**Sheets that contain iodine: mean nearest-neighbour distance, ionisation energy, minimum direct gap and electron affinity**

The table lists the mean nearest-neighbour distance, ionisation energy, minimum direct gap and electron affinity of 9 sheets that contain iodine, calculated with LDA in GPAW 26.7.0.

| crystal | form | mean nearest-neighbour distance (Å) | ionisation energy (eV) | minimum direct gap (eV) | electron affinity (eV) |
|---|---|---|---|---|---|
| Mg3ICl5 | 2 layers | 2.5077 | 7.26 | 4.75 | 2.51 |
| CuI | single layer | 2.5503 | 4.82 | 2.04 | 2.78 |
| ZrI2 | single layer | 2.8822 | 4.29 | 0.54 | 3.86 |
| ZrHfP2I2 | single layer | 2.6989 | 4.80 | 0.88 | 3.95 |
| ZrHfAs2I2 | single layer | 2.7600 | 4.82 | 0.88 | 3.99 |
| PbI2 | single layer | 3.1763 | 6.37 | 2.76 | 4.00 |
| ZnCd3I8 | single layer | 2.8709 | 6.27 | 2.21 | 4.09 |
| ZnI2 | single layer | 2.7824 | 6.10 | 2.24 | 4.23 |
| ZrHfI2N2 | single layer | 2.4199 | 5.13 | 1.88 | 4.45 |

At 4.75 eV, the minimum direct gap of Mg3ICl5 is the largest in the table. At 0.54 eV, that of ZrI2 is the smallest. Minimum direct gap and ionisation energy tend to rise together, with a larger minimum direct gap mostly paired with a higher ionisation energy. Against this tendency, CuI has a larger minimum direct gap than ZrHfI2N2 (2.04 eV against 1.88 eV) and yet a lower ionisation energy (4.82 eV against 5.13 eV). For the 4 crystals that contain zirconium, the mean minimum direct gap is 1.04 eV. For the rest it is 2.80 eV.